This table lists the band gaps of 13 crystals with the wurtzite structure. The values were calculated with PBE in Elk. The crystal structures had been relaxed with PBEsol before these calculations. The calculations did not produce the mean atomic mass. It was worked out from the formula.

```
crystal  band gap (eV)  mean atomic mass (u)
LiCl             6.054                  21.2
MgSe             2.664                  51.6
AuS              0.000                 114.5
CuSe             0.000                  71.3
CdSe             0.651                  95.7
AlSb             1.012                  74.4
MgO              3.502                  20.2
MgTe             2.505                  76.0
CuCl             0.704                  49.5
HgSe             0.000                 139.8
MgS              3.473                  28.2
GeC              2.394                  42.3
ZnTe             1.357                  96.5
```

Crystals with a higher mean atomic mass tend to have a smaller band gap. This is a general trend and not a strict rule. Comparing MgTe and CuCl shows an exception. The mean atomic mass is higher for MgTe (76.0 u) than for CuCl (49.5 u). The band gap, however, is larger for MgTe (2.505 eV) than for CuCl (0.704 eV). A mean band gap of 3.036 eV is found for the 4 crystals that contain magnesium. The remaining crystals give a mean of 1.352 eV. One element changes down its group in the series MgO 3.502 eV, MgS 3.473 eV, MgSe 2.664 eV, MgTe 2.505 eV. Along this series, the band gap drops at each step.